A worked example: work function, maximum atomic spin moment, mean nearest-neighbour distance and density of states near the Fermi level in films that contain nickel

Each row of the table is one of 12 films that contain nickel, and the columns give the work function, maximum atomic spin moment, mean nearest-neighbour distance and density of states near the Fermi level. These values were obtained by calculation with PBEsol in VASP 6.6.1.

| crystal | crystal structure | film | work function (eV) | max. spin moment of an atom (μB) | mean nearest-neighbour distance (Å) | DOS within 0.2 eV of the Fermi level (states/eV per atom) |
|---|---|---|---|---|---|---|
| NiPdPt(0001) | – | 13 Å, Pd at the surface | 5.14 | 0.92 | 2.5661 | 1.603 |
| NiAg(110) | CsCl type | 4.2 Å | 4.77 | 0.50 | 2.5314 | 1.665 |
| Ni3Pd(100) | Pmmn | 6.2 Å | 5.24 | 0.78 | 2.4818 | 1.988 |
| Fe2CoNi(110) | Pmmm | 8.1 Å | 5.04 | 2.72 | 2.4350 | 1.090 |
| CoNi2Cu2(110) | I4/mmm | 7.0 Å | 4.83 | 1.85 | 2.4056 | 0.960 |
| Fe4Ni(010) | Fmmm | 5.9 Å | 4.97 | 2.73 | 2.4026 | 0.971 |
| Fe2Ni(110) | I4/mmm | 3.5 Å | 4.62 | 2.79 | 2.3824 | 1.081 |
| Fe3Ni(010) | Cmmm | 3.9 Å | 4.92 | 2.69 | 2.3718 | 1.217 |
| VNiSi(110) | half-Heusler | 7.7 Å | 4.87 | 0.00 | 2.2947 | 0.571 |
| MnCoNi2B2(110) | Fmm2 | 7.2 Å | 4.59 | 3.33 | 2.0171 | 0.750 |
| CoNi3B2(110) | Fmm2 | 3.6 Å | 4.79 | 1.12 | 1.9383 | 0.912 |
| FeNiB2(110) | Amm2 | 4.1 Å | 5.40 | 0.98 | 1.8816 | 0.661 |

In this table, mean nearest-neighbour distance and density of states near the Fermi level tend to move in the same direction, with a larger mean nearest-neighbour distance in most cases pairing with a higher density of states near the Fermi level. CoNi2Cu2(110) and Fe3Ni(010) run against this tendency. CoNi2Cu2(110) has the larger mean nearest-neighbour distance of the two (2.4056 Å and 2.3718 Å), while its density of states near the Fermi level is lower (0.960 states/eV per atom and 1.217 states/eV per atom).